Mean nearest-neighbour distance and density across a set of crystals that contain cobalt

Calculations with LDA in SIESTA 5.4.2 provide the mean nearest-neighbour distance and density of the 21 crystals that contain cobalt gathered in the table below. The mean atomic mass is listed alongside the calculated values, although it follows simply from the composition given by the formula.

| crystal | structure | mean nearest-neighbour distance (Å) | density (g/cm³) | mean atomic mass (u) |
|---|---|---|---|---|
| Al4CoNi | P4/mmm | 2.41 | 4.3 | 37.59 |
| Co2Ni2RuSi10 | R3m | 2.29 | 5.3 | 41.14 |
| Co3S4 | Fd-3m | 2.12 | 5.4 | 43.58 |
| Al3Co2Ru | P4/mmm | 2.46 | 7.1 | 49.98 |
| CoPdSi2 | P2_1/m | 2.29 | 7.3 | 55.38 |
| Zr2HfCo6Si6 | C2/m | 2.33 | 7.6 | 58.87 |
| CoNi3Si2 | P2_1/m | 2.27 | 7.8 | 48.53 |
| AlCo3 | Pmmn | 2.43 | 8.0 | 50.95 |
| Co5Ni2Si2Ge2 | P3m1 | 2.29 | 8.3 | 55.77 |
| ScCo6Ge6 | P6/mmm | 2.42 | 8.5 | 64.18 |
| CoPd2PtSi4 | Pm | 2.34 | 8.9 | 72.40 |
| ZrCo2 | cubic Laves | 2.52 | 9.1 | 69.70 |
| CoNi | WC type | 2.42 | 9.7 | 58.81 |
| CoCu3 | R-3m | 2.45 | 9.8 | 62.39 |
| Co2PtIrSi4 | Pm | 2.28 | 10.1 | 77.19 |
| Co2CuAg3 | P2/m | 2.54 | 10.4 | 84.17 |
| ZrCoBi | half-Heusler | 2.64 | 10.5 | 119.71 |
| CoRu2Mo | P-6m2 | 2.55 | 11.4 | 89.26 |
| FeCoNiPt | Pmmm | 2.52 | 13.2 | 92.14 |
| Ta2Co9W | R3m | 2.43 | 13.4 | 89.68 |
| CoAu2Sn | P4mm | 2.70 | 14.6 | 142.90 |

- The mean nearest-neighbour distance and the mean atomic mass tend to go together: where the mean nearest-neighbour distance is larger, the mean atomic mass is mostly higher as well.
- A departure from this tendency is seen for Al3Co2Ru and Co2PtIrSi4. Of the two, Al3Co2Ru has the larger mean nearest-neighbour distance, 2.46 Å compared with 2.28 Å, whereas its mean atomic mass, 49.98 u, is lower than the 77.19 u of Co2PtIrSi4.
- Among these crystals the mean nearest-neighbour distance is largest for CoAu2Sn, at 2.70 Å, and smallest for Co3S4, at 2.12 Å.